## Manganese-doped crystals: substitution energy, change in volume per atom and distance to the site's neighbours

This table covers 16 manganese-doped crystals. Their substitution energy, change in volume per atom and distance to the site's neighbours were calculated in SevenNet at the SevenNet-0 level.

| crystal | crystal structure | defect | substitution energy (eV) | change in volume (%) | mean distance to neighbours (Å) |
|---|---|---|---|---|---|
| Hf3InN4 | Pm-3m | Mn-doped, cell of 32 atoms | -2.26 | -1.374 | 2.240 |
| NiPt3 | Cu3Au type | Mn-doped, cell of 32 atoms | -0.90 | 0.894 | 2.778 |
| In2CuS4 | spinel | Mn-doped, cell of 28 atoms | -0.22 | -2.849 | 2.375 |
| ThReB4 | Cmmm | Mn-doped, cell of 24 atoms | -0.20 | -1.445 | 2.403 |
| NiSi2 | I4/mmm | Mn-doped, −0.75% biaxial strain in the (001) plane, cell of 24 atoms | -0.04 | -0.233 | 2.325 |
| ReW6 | C2/m | Mn-doped, cell of 28 atoms | -0.02 | -0.706 | 2.668 |
| Ru | hcp | Mn-doped, cell of 36 atoms | 0.02 | -0.378 | 2.654 |
| V6FeNi | Pm-3 | Mn-doped, cell of 32 atoms | 0.03 | -0.157 | 2.597 |
| Co3Mo | P6_3/mmc | Mn-doped, cell of 24 atoms | 0.31 | -0.787 | 2.515 |
| RuB2 | Pmmn | Mn-doped, cell of 24 atoms | 0.36 | -1.511 | 2.166 |
| Fe9Co7 | Pm-3m | Mn-doped, cell of 32 atoms | 0.38 | -0.557 | 2.501 |
| GeSn | wurtzite | Mn-doped, cell of 36 atoms | 0.98 | -2.526 | 2.382 |
| TaNbCr4 | F-43m | Mn-doped, cell of 24 atoms | 0.99 | -1.490 | 2.876 |
| VB2 | P6/mmm | Mn-doped, cell of 24 atoms | 1.26 | -0.713 | 2.254 |
| VWN2 | Imm2 | Mn-doped, cell of 32 atoms | 1.36 | 0.089 | 2.198 |
| TiB2 | P6/mmm | Mn-doped, cell of 54 atoms | 2.23 | -0.914 | 2.335 |

For these crystals, knowing the distance to the site's neighbours says little about the change in volume per atom.

For the defect energies, atoms are exchanged with the pure elements, and every defect is neutral.